## A table of Young's modulus, elastic constant C44, elastic constant C33 and elastic constant C13 for crystals of space group P-4m2

This table gives calculated values of Young's modulus, elastic constant C44, elastic constant C33 and elastic constant C13 for 6 crystals of space group P-4m2. The calculations were done with MACE-MPA-0 in MACE.

\begin{tabular}{lrrrr}
\hline
crystal & Young's modulus (GPa) & C44 (GPa) & C33 (GPa) & C13 (GPa) \\
\hline
FeCo4Ni3 & 259.1 & 142.0 & 295.7 & 157.76 \\
MoSiC2 & 179.7 & 58.0 & 290.9 & 111.56 \\
Zr2AlBiTe2 & 124.0 & 55.3 & 139.4 & 46.77 \\
Al2SbAs & 73.4 & 38.3 & 88.2 & 48.90 \\
GaInSb2 & 54.6 & 29.3 & 63.5 & 37.15 \\
NbGe2Sn & 12.2 & 4.7 & 58.5 & 54.82 \\
\hline
\end{tabular}

Sorting the table by elastic constant C33 puts the crystals in precisely the same order as sorting it by Young's modulus. Of the crystals in the table, FeCo4Ni3 has the highest Young's modulus, at 259.1 GPa, and NbGe2Sn has the lowest, at 12.2 GPa.